## Table of band gap, energy above the bulk and mean nearest-neighbour distance for sheets that contain phosphorus

For 7 sheets that contain phosphorus, we report the band gap, energy above the bulk and mean nearest-neighbour distance as obtained from calculations with r2SCAN+D3(BJ), run in the unnamed plane-wave code.

| crystal | form | band gap (eV) | energy above the bulk (J/m²) | mean nearest-neighbour distance (Å) |
|---|---|---|---|---|
| TiPBr | 5 layers | 0.0 | 0.466 | 2.4913 |
| Ge3As2P | 2 layers | 1.2 | 0.366 | 2.3901 |
| Cu2WP2Cl2 | 3 layers | 0.0 | 0.440 | 2.2652 |
| ZrTiP2Cl2 | single layer | 1.9 | 0.329 | 2.4839 |
| AgBiP2Se6 | 4 layers | 1.7 | 0.310 | 2.3266 |
| Sn2AsPCl2 | single layer | 2.0 | 0.238 | 2.4028 |
| MgPSe3 | 3 layers | 2.4 | 0.298 | 2.3008 |

Among the crystals listed, the highest energy above the bulk belongs to TiPBr (0.466 J/m²) and the lowest energy above the bulk to Sn2AsPCl2 (0.238 J/m²). In general, the band gap runs against the energy above the bulk: where the energy above the bulk is higher, the band gap is usually smaller. One departure from this trend is ZrTiP2Cl2: its energy above the bulk of 0.329 J/m² is higher than that of AgBiP2Se6 (0.310 J/m²), yet its band gap, 1.9 eV, is larger than the 1.7 eV of AgBiP2Se6.